**Computed minimum direct gaps of selected crystals of four elements**

Below are the minimum direct gaps of 15 crystals of four elements. They were calculated, not measured. The method was mBJ, and the program was VASP 6.6.1. The geometries come from a prior relaxation with PBE. The mean atomic mass was taken from the formula. The calculations do not affect it.

```
crystal             minimum direct gap (eV)  mean atomic mass (u)
ZrHf2TiO8 (Amm2)                      3.737                    52
Sc2AlInN4 (Pmmm)                      1.854                    36
NaAg2SbS4 (I-42m)                     1.538                    61
VGaSi2O8 (I-4m2)                      1.957                    25
ZnAl4CdO8 (F-43m)                     4.908                    30
ZrHfPb2O6 (Cm)                        4.157                    78
Na2In2GeS6 (Cc)                       3.488                    49
AlGaInN3 (Cm)                         2.252                    42
Zr2HfTiSe8 (Amm2)                     1.005                    87
La2MgTiO6 (P2_1/c)                    4.026                    45
LuAl2GaO6 (R3)                        5.845                    39
Ba2ZrTiO6 (Amm2)                      3.893                    51
ZrTiSn2O6 (Amm2)                      2.378                    47
ZrTiPb2O6 (Cm)                        3.338                    65
CaTi2PbO6 (P4mm)                      3.848                    44
```

The largest minimum direct gap in the table belongs to LuAl2GaO6, with 5.845 eV. The smallest belongs to Zr2HfTiSe8, with 1.005 eV. Sorting the crystals by minimum direct gap does not put them in any clear order of mean atomic mass. The mean minimum direct gap is 3.809 eV for the 10 crystals that contain oxygen. For the rest it is 2.027 eV.